### Computed band gaps for crystals with the cubic perovskite structure

Using GPAW, I obtained the band gaps of 6 crystals with the cubic perovskite structure at the GLLB-SC level. These calculated values are listed in the table. I took the crystal structures from earlier relaxations performed with LDA. I obtained the mean atomic mass from the chemical formula alone, not from the calculations.

| crystal | mean atomic mass (u) | band gap (eV) |
|---|---|---|
| NaNbO3 | 32.8 | 3.904 |
| SrTiO3 | 36.7 | 4.061 |
| BaTiO3 | 46.6 | 3.864 |
| PbTiO3 | 60.6 | 2.983 |
| BaSnO3 | 60.8 | 3.296 |
| CsPbI3 | 144.2 | 1.769 |

The band gap ranges from 1.769 eV for CsPbI3 to 4.061 eV for SrTiO3. The band gap and the mean atomic mass broadly run against each other in this table. A larger band gap usually comes with a lower mean atomic mass. This does not hold for SrTiO3 and NaNbO3. Although SrTiO3 has the larger band gap (4.061 eV against 3.904 eV), its mean atomic mass (36.7 u) is higher than that of NaNbO3 (32.8 u).